For 9 crystals of space group Fm-3m, the density and volume per atom were calculated with PBEsol using VASP. The results are given below. The mean atomic mass in the table is taken from the chemical formula, not from the calculations.

| crystal | mean atomic mass (u) | density (g/cm³) | volume per atom (Å³) |
|---|---|---|---|
| NaMoH6 | 15.62 | 1.69 | 15.32 |
| ZrF6 | 29.32 | 2.81 | 17.34 |
| ScAg3 | 92.14 | 8.65 | 17.69 |
| NiSn3 | 103.71 | 8.00 | 21.54 |
| Rb2MoF6 | 42.32 | 3.95 | 17.81 |
| NaHg3 | 156.19 | 11.15 | 23.27 |
| NiGe3 | 69.15 | 7.33 | 15.66 |
| K3Na | 35.07 | 0.97 | 60.27 |
| NiSi3 | 35.74 | 4.59 | 12.93 |

At 11.15 g/cm³, the density of NaHg3 is the highest in the set. That of K3Na, 0.97 g/cm³, is the lowest. Crystals with a higher density tend to have a higher mean atomic mass. NaMoH6 and K3Na run against this tendency: NaMoH6 has the higher density (1.69 g/cm³ against 0.97 g/cm³), yet its mean atomic mass is lower (15.62 u against 35.07 u). The volume per atom of K3Na is 60.27 Å³, against 15.32 Å³ for NaMoH6. This is why K3Na is less dense than NaMoH6 even though its mean atomic mass is higher. In the series NiSi3 4.59 g/cm³, NiGe3 7.33 g/cm³, NiSn3 8.00 g/cm³, one element is replaced by the next one down its group, and the density rises at each step.